### Results for crystals that contain silicon: mean nearest-neighbour distance and density

I computed the mean nearest-neighbour distance and density for 9 crystals that contain silicon with PBEsol, using VASP, and collect the results in the following table.

```json
[
  {"crystal": "MgGa2SiAs4", "structure": "Aem2", "mean nearest-neighbour distance (Å)": 2.4086, "density (g/cm³)": 4.42},
  {"crystal": "WSiO4", "structure": "I-4m2", "mean nearest-neighbour distance (Å)": 1.8176, "density (g/cm³)": 7.11},
  {"crystal": "Ti3SiO8", "structure": "P-4m2", "mean nearest-neighbour distance (Å)": 1.7279, "density (g/cm³)": 1.86},
  {"crystal": "Zr2HfCo6Si6", "structure": "C2/m", "mean nearest-neighbour distance (Å)": 2.3451, "density (g/cm³)": 7.47},
  {"crystal": "TiNi5Si2B", "structure": "Amm2", "mean nearest-neighbour distance (Å)": 2.2022, "density (g/cm³)": 7.09},
  {"crystal": "Ti2TaNbSi8", "structure": "Amm2", "mean nearest-neighbour distance (Å)": 2.5025, "density (g/cm³)": 5.77},
  {"crystal": "SiSn2Pb", "structure": "P2_1/m", "mean nearest-neighbour distance (Å)": 2.6275, "density (g/cm³)": 6.11},
  {"crystal": "Mg2SiPb", "structure": "P6_3/mmc", "mean nearest-neighbour distance (Å)": 2.9441, "density (g/cm³)": 4.84},
  {"crystal": "LaYCo2Si2", "structure": "P4mm", "mean nearest-neighbour distance (Å)": 2.5119, "density (g/cm³)": 6.16}
]
```

I find the largest mean nearest-neighbour distance for Mg2SiPb (2.9441 Å) and the smallest for Ti3SiO8 (1.7279 Å). Knowing the density of a crystal in this table tells me little about its mean nearest-neighbour distance.